## Calculated maximum atomic spin moment and band gap of crystals that contain lithium

The table below lists the maximum atomic spin moment and band gap of 6 crystals that contain lithium, as calculated with r2SCAN in Quantum ESPRESSO 7.5. Before the values were computed, the structures were relaxed with PBE. The mean atomic mass is not a result of the calculations but follows directly from the chemical formula.

```
crystal    structure  mean atomic mass (u)  max. spin moment of an atom (μB)  band gap (eV)
LiMnF3        P6_322                    24                             4.329          3.437
LiMnF3          Pccn                    24                             4.273          3.312
Li2ZrNiO4       C2/m                    28                             1.608          2.447
Li2CoCl4        Cmmm                    31                             2.617          0.000
LiMnF3          R-3c                    24                             4.312          2.902
LiMnF3           R-3                    24                             4.231          3.566
```

If the crystals are compared pairwise, the one with the larger band gap mostly has the lower mean atomic mass. Of the crystals listed, LiMnF3 (R-3) has the largest band gap (3.566 eV), while Li2CoCl4 has the smallest band gap (0.000 eV).